Calculated elastic constant C33, density and elastic constant C44 of crystals of space group P3m1 that contain tin

For 9 crystals of space group P3m1 that contain tin, the elastic constant C33, density and elastic constant C44 were calculated with PBE using GPAW 26.7.0, and the results are collected in the following table.

| crystal | C33 (GPa) | density (g/cm³) | C44 (GPa) |
|---|---|---|---|
| MgSnN2 | 194 | 4.9 | 48.60 |
| Si5Sn | 163 | 3.1 | 45.52 |
| Si3Sn | 163 | 3.5 | 36.28 |
| Si3Ge2Sn | 145 | 4.0 | 40.85 |
| Si2Ge3Sn | 134 | 4.4 | 38.73 |
| SiGe3Sn2 | 111 | 4.9 | 31.28 |
| GeSn | 92 | 5.3 | 23.17 |
| GeSn2Te2Se | 36 | 6.0 | 21.84 |
| K2Sn2SbP | 35 | 3.8 | 13.54 |

Sorting the crystals by elastic constant C44 reveals a general tendency for the elastic constant C33 to be higher where the elastic constant C44 is higher. A counterexample is provided by Si3Ge2Sn, whose elastic constant C44 of 40.85 GPa is higher than the 36.28 GPa of Si3Sn, while its elastic constant C33 of 145 GPa is lower than that of Si3Sn, which is 163 GPa.